# Crystals of three elements: net spin moment per atom and formation energy

Scope: 10 crystals of three elements. Quantities: net spin moment per atom and formation energy. All were calculated with PBE in SIESTA 5.4.2.

```
crystal   structure  net moment per atom (μB)  formation energy (eV/atom)
MnCu7Sb4       Amm2                       0.3                       0.074
CoCu2Pt        P4mm                       0.5                      -0.001
Co2Ni9Pt      P-3m1                       0.8                      -0.006
Fe9Ni2Pt     P4/mmm                       2.2                      -0.038
MnHgSe2         R3m                       1.2                      -0.377
CsFeTe2        C2/c                       0.0                      -0.556
Al2CoNi          Pm                       0.1                      -0.613
ZnNiO2           P1                       0.0                      -0.942
CaNiCl5        C2/c                       0.0                      -1.453
CaFeO2         Pmmm                       0.0                      -1.921
```

Grouped by whether they contain platinum: mean net spin moment per atom is 1.2 μB for the 3 that do and 0.2 μB for those that do not. Sorting by net spin moment per atom roughly sorts by formation energy too. A larger net spin moment per atom mostly means a higher formation energy. Compare Fe9Ni2Pt and MnCu7Sb4. Net spin moment per atom: 2.2 μB and 0.3 μB. Formation energy: -0.038 eV/atom and 0.074 eV/atom. So Fe9Ni2Pt has the larger net spin moment per atom but the lower formation energy.